We calculated the band gaps of 11 crystals that contain oxygen. The method was HSE03, and the program was VASP 6.6.1. The results fill the table below. A separate method, PBEsol, was used earlier to relax the crystal structures. Unlike the other values, the mean atomic mass is fixed by the formula alone.

| crystal | band gap (eV) | mean atomic mass (u) |
|---|---|---|
| VPO5 (C2/c) | 2.1 | 23 |
| SnSiO4 (P321) | 3.8 | 35 |
| BaSrTi2O6 (I4mm) | 3.0 | 42 |
| TiGeO4 (P6_3mc) | 5.9 | 31 |
| MgHfB2O6 (R-3) | 6.5 | 32 |
| Ge2N2O (Cc) | 3.8 | 38 |
| VPO5 (Cc) | 3.0 | 23 |
| TiO2 (P3_221) | 4.7 | 27 |
| SnPbO3 (P4mm) | 2.4 | 75 |
| CaSiSnO5 (C2/c) | 5.0 | 33 |
| VIn2PO8 (Amm2) | 4.3 | 37 |

Does the mean atomic mass follow the band gap here? Not in any clear way.